Below are 8 tellurium-doped crystals with their change in volume per atom and gap between filled and empty levels. Each value was calculated in the unnamed code with r2SCAN+D3(BJ).

\begin{tabular}{lrrrr}
\hline
crystal & crystal structure & defect & change in volume (\%) & gap between filled and empty levels (eV) \\
\hline
Ga3Se2S & P3m1 & Te-doped, cell of 36 atoms & 1.43 & 1.366 \\
Bi2Se3 & R-3m & Te-doped, cell of 35 atoms & 0.88 & 0.680 \\
AgBiP2Se6 & R-3 & Te-doped, cell of 40 atoms & 0.96 & 1.483 \\
InSe & P-6m2 & Te-doped, cell of 32 atoms & 1.54 & 0.822 \\
HfS3 & P2\_1/m & Te-doped, cell of 32 atoms & 2.52 & 1.182 \\
WMoSe2S2 & Cm & Te-doped, cell of 36 atoms & 2.58 & 1.014 \\
GaSe & P6\_3/mmc & Te-doped, cell of 32 atoms & 1.67 & 1.415 \\
WSeS & C2/m & Te-doped, cell of 24 atoms & 1.86 & 1.091 \\
\hline
\end{tabular}

The change in volume per atom does not follow the gap between filled and empty levels in any clear way in these data.